Crystals of space group Cmcm: bulk modulus and Poisson's ratio

For 13 crystals of space group Cmcm I calculated the bulk modulus and Poisson's ratio with r2SCAN, using the unnamed plane-wave code, and collected the results in the table below.

| crystal | bulk modulus (GPa) | Poisson's ratio |
|---|---|---|
| Al2SiO5 | 236.85 | 0.2700 |
| ZnGe2O5 | 198.72 | 0.3386 |
| MgGe2O5 | 187.80 | 0.3099 |
| Al2Ru | 179.94 | 0.2634 |
| WO3 | 158.81 | 0.3098 |
| Zr3AlN | 145.58 | 0.2259 |
| ThIr | 139.55 | 0.4239 |
| ThPt | 129.78 | 0.4029 |
| ThRh | 119.29 | 0.4129 |
| MoO3 | 102.89 | 0.2918 |
| Zr3Te2Se | 101.01 | 0.2525 |
| Si | 84.45 | 0.2430 |
| ThAl | 72.27 | 0.2672 |

The highest Poisson's ratio in the table belongs to ThIr (0.4239). The lowest belongs to Zr3AlN (0.2259). There is no clear trend linking bulk modulus and Poisson's ratio among the entries here. The 4 crystals that contain thorium have a mean Poisson's ratio of 0.3767, and the rest have a mean of 0.2783.